Calculated lattice parameter a, density and formation energy for crystals of space group I-4m2 that contain carbon

Here we have 7 crystals of space group I-4m2 that contain carbon, and for each one the lattice parameter a, density and formation energy were calculated with vdW-DF-cx, using SIESTA.

| crystal | a (Å) | density (g/cm³) | formation energy (eV/atom) |
|---|---|---|---|
| Sc2H2C | 3.842 | 2.049 | -0.2992 |
| Lu2H2C | 4.024 | 6.226 | -0.2003 |
| Y2H2C | 4.098 | 3.001 | -0.2385 |
| Ge2Sn3C | 4.110 | 5.728 | 0.4756 |
| In2H2C | 4.113 | 4.303 | 0.7422 |
| La2H2C | 4.185 | 3.832 | -0.0929 |
| Ge2Pb3C | 4.253 | 7.691 | 0.8189 |

- There is a tendency here: where the formation energy is higher, the density is usually higher too.
- Compare In2H2C with Lu2H2C. The formation energy is higher for In2H2C (0.7422 eV/atom against -0.2003 eV/atom), but the density of In2H2C is lower (4.303 g/cm³ against 6.226 g/cm³).
- If you run down the column, Ge2Pb3C has the highest density at 7.691 g/cm³, and Sc2H2C has the lowest at 2.049 g/cm³.
- In Sc2H2C 2.049 g/cm³, Y2H2C 3.001 g/cm³, La2H2C 3.832 g/cm³, one element steps down its group while the rest stay put, and each step raises the density.